Calculated volume per atom and effective hole mass for crystals of four elements

The table lists 18 crystals of four elements with their volume per atom and effective hole mass. I calculated all values with WC in SIESTA.

| crystal | volume per atom (Å³) | hole mass (mₑ) |
|---|---|---|
| Mg3ZnCd2Te6 (Cm) | 33.16 | 0.25 |
| MgZnCdTe3 (P3m1) | 32.31 | 0.23 |
| ZnCd3Se2S2 (Pm) | 25.43 | 0.24 |
| Zn6Te3Se2S (P31m) | 24.54 | 0.25 |
| Mg3CdSeS3 (R3m) | 24.25 | 0.57 |
| Al4In2As3P3 (Cm) | 23.63 | 0.23 |
| Zn3Cd2SeS4 (R3m) | 21.85 | 0.32 |
| AlGaAu2S4 (I-4) | 21.03 | 0.27 |
| MgHgSi2S6 (R3) | 18.69 | 0.63 |
| Be3HgSeS3 (P3m1) | 17.26 | 0.63 |
| Sr2ZrPbO6 (Fm-3m) | 14.74 | 1.30 |
| BaZr2PbO6 (Amm2) | 14.60 | 1.57 |
| Ba2TiPbO6 (P4/mmm) | 14.26 | 1.23 |
| Ba3Ti2SnO9 (Cmmm) | 13.15 | 1.19 |
| HfTiPb2O6 (P4/mmm) | 13.12 | 0.43 |
| HfTiPb2O6 (R3m) | 13.10 | 0.52 |
| YSc2InN4 (P2/m) | 12.43 | 0.41 |
| LuScV2O8 (I-4m2) | 12.17 | 5.00 |

On the whole, a larger volume per atom mostly comes with a smaller effective hole mass here. Sr2ZrPbO6 and YSc2InN4 do not fit the tendency. With 14.74 Å³ against 12.43 Å³, Sr2ZrPbO6 has the larger volume per atom, while its effective hole mass of 1.30 mₑ is larger than the 0.41 mₑ of YSc2InN4.